The maximum atomic spin moments of crystals of four elements

This table holds calculated maximum atomic spin moments for 13 crystals of four elements. The method was r2SCAN, run in GPAW. The mean atomic mass was worked out from the formula. The calculations did not produce it.

| crystal | max. spin moment of an atom (μB) | mean atomic mass (u) |
|---|---|---|
| Mn2GaAgSe4 (I-42m) | 4.3 | 75.42 |
| V2HgP4O14 (P-1) | 1.8 | 30.97 |
| Sr2NiMoO6 (I4/m) | 1.7 | 42.59 |
| Sr4TiRuO8 (Cmmm) | 1.4 | 44.81 |
| Ba2NbFeO6 (Fm-3m) | 4.1 | 51.94 |
| Sr2RuSnO6 (C2/m) | 1.5 | 49.10 |
| HfTiNi2O6 (R3) | 1.7 | 43.97 |
| Ti2TaNbO8 (Pmmm) | 0.4 | 41.47 |
| Sr2RuSnO6 (P4/mmm) | 1.5 | 49.10 |
| CaCr4CoO8 (F-43m) | 2.8 | 31.07 |
| Sr3HfMn2O9 (P4/mmm) | 2.8 | 46.35 |
| InCuSnO4 (Imma) | 0.3 | 51.58 |
| Na2CrNiF7 (Imma) | 2.8 | 26.33 |

Here the mean atomic mass does not follow the maximum atomic spin moment in any clear pattern. The maximum atomic spin moment is largest for Mn2GaAgSe4 and smallest for InCuSnO4. The values are 4.3 μB and 0.3 μB.